Crystals that contain titanium: calculated densities of states near the Fermi level

The table below lists the densities of states near the Fermi level of 10 crystals that contain titanium, calculated at the r2SCAN+rVV10 level with VASP 6.6.1. The geometries were taken from earlier relaxations performed with PBE. The mean atomic mass given in the table follows from the composition alone and does not depend on the calculations.

```
crystal        structure  DOS within 0.2 eV of the Fermi level (states/eV per atom)  mean atomic mass (u)
LaTiAl2O6           P3m1                                                      0.211                  33.7
TiSi2               Cmcm                                                      0.252                  34.7
ZrHfTi2Si4            Pm                                                      0.264                  59.7
TiCoPt2Si4            Pm                                                      0.298                  76.2
TiCoNiSi6           I4mm                                                      0.313                  37.1
Ti2CrSi6            C222                                                      0.336                  35.1
TiGe2               Fddd                                                      0.340                  64.4
TiNbN2             P-6m2                                                      0.467                  42.2
Ti4Co5Pt          P4/mmm                                                      0.936                  68.1
HfTiSi      half-Heusler                                                      2.335                  84.8
```

Among the crystals in the table, HfTiSi has the highest density of states near the Fermi level (2.335 states/eV per atom), whereas LaTiAl2O6 has the lowest (0.211 states/eV per atom). A higher mean atomic mass is mostly found in crystals whose density of states near the Fermi level is also higher. This trend does not hold for every pair, however. Of TiNbN2 and TiCoPt2Si4, TiNbN2 has the higher density of states near the Fermi level (0.467 states/eV per atom against 0.298 states/eV per atom), yet its mean atomic mass (42.2 u) is lower than that of TiCoPt2Si4 (76.2 u). With densities of states near the Fermi level of 0.336 states/eV per atom and 0.340 states/eV per atom, Ti2CrSi6 and TiGe2 are nearly alike in this respect, whereas their mean atomic masses, 35.1 u and 64.4 u, are clearly not.